Below are band gaps for 12 crystals that contain sodium. The values come from r2SCAN calculations run in Quantum ESPRESSO. These calculations used structures already relaxed with PBE. Mean atomic masses come from the formulas, not from the calculations.

| crystal | band gap (eV) | mean atomic mass (u) |
|---|---|---|
| Na7LiB4O10 (P1) | 4.2 | 16.9 |
| NaC (I4_1/acd) | 3.7 | 17.5 |
| Na5LiF6 (C2/m) | 7.2 | 19.7 |
| NaF (rock salt) | 7.0 | 21.0 |
| Na2NiF6 (Fm-3m) | 1.8 | 24.3 |
| NaS (P-62m) | 1.2 | 27.5 |
| Na5AgF6 (P2/m) | 3.0 | 28.1 |
| NaCl (NiAs type) | 5.1 | 29.2 |
| NaAgPdH4 (I-4m2) | 0.5 | 34.5 |
| NaLiNb2O4 (P-3m1) | 1.8 | 35.0 |
| NaLiNbVS6 (R3) | 0.9 | 36.6 |
| NaCuBr2 (P4/mmm) | 0.7 | 61.6 |

Mostly, the band gap is smaller in crystals whose mean atomic mass is higher. The tendency does not always hold. For NaCl, the mean atomic mass is higher than for Na2NiF6 (29.2 u against 24.3 u), and still its band gap is larger (5.1 eV against 1.8 eV).